**Computed values of maximum atomic spin moment, lattice parameter a, density of states near the Fermi level and degree of spin polarisation near the Fermi level for crystals of space group P3m1**

Every value in the table below is a calculated one: SIESTA 5.4.2 was used with AM05 to obtain the maximum atomic spin moment, lattice parameter a, density of states near the Fermi level and degree of spin polarisation near the Fermi level of 7 crystals of space group P3m1.

\begin{tabular}{lrrrr}
\hline
crystal & max. spin moment of an atom (μB) & a (Å) & DOS within 0.2 eV of the Fermi level (states/eV per atom) & degree of spin polarisation (\%) \\
\hline
Cu2NCl & 0.3 & 3.249 & 0.9 & 19.5 \\
Ni2AgRh & 0.8 & 2.651 & 1.5 & 65.0 \\
AlCoRh & 0.9 & 2.683 & 0.9 & 34.3 \\
BeNiO2 & 1.5 & 2.749 & 0.3 & 68.9 \\
Co2NCl & 1.5 & 3.110 & 1.1 & 37.8 \\
Co2AgRh & 1.7 & 2.645 & 0.8 & 20.6 \\
Mn2NCl & 2.9 & 3.136 & 0.8 & 60.5 \\
\hline
\end{tabular}

The degree of spin polarisation near the Fermi level is highest for BeNiO2 (68.9 %) and lowest for Cu2NCl (19.5 %). There is no obvious tendency connecting maximum atomic spin moment and degree of spin polarisation near the Fermi level in this table, so one cannot be used to guess the other. Averaged over the 3 crystals that contain cobalt, the degree of spin polarisation near the Fermi level is 30.9 %. For the remaining crystals the average is 53.5 %.